Crystals of space group P-4m2 compared by lattice parameter a and formation energy

For 8 crystals of space group P-4m2, the lattice parameter a and formation energy were calculated with SG4 in VASP 6.6.1. The results are listed in the table below. The mean atomic masses are determined by the formulas, not by the calculations. A calculated result does not establish that a crystal can be made, and some of the crystals considered here exist only on paper.

| crystal | mean atomic mass (u) | a (Å) | formation energy (eV/atom) |
|---|---|---|---|
| AlAgS2 | 50 | 3.72 | -0.648 |
| Ga3CuP2Se2 | 62 | 3.87 | -0.393 |
| In3AgP2Se2 | 84 | 4.17 | -0.243 |
| In3CuSb2Se2 | 101 | 4.43 | -0.149 |
| In3AgSb2Se2 | 107 | 4.48 | -0.144 |
| In3CuSb2S2 | 89 | 4.37 | -0.143 |
| In3CuSb2Te2 | 113 | 4.52 | -0.087 |
| In3AgSe2N2 | 80 | 3.79 | -0.047 |

With some exceptions, the crystals with larger lattice parameters a are also those with higher mean atomic masses. Compare Ga3CuP2Se2 (lattice parameter a 3.87 Å, mean atomic mass 62 u) with In3AgSe2N2 (lattice parameter a 3.79 Å, mean atomic mass 80 u). The lattice parameter a is larger for Ga3CuP2Se2, but the mean atomic mass is lower, contrary to the tendency.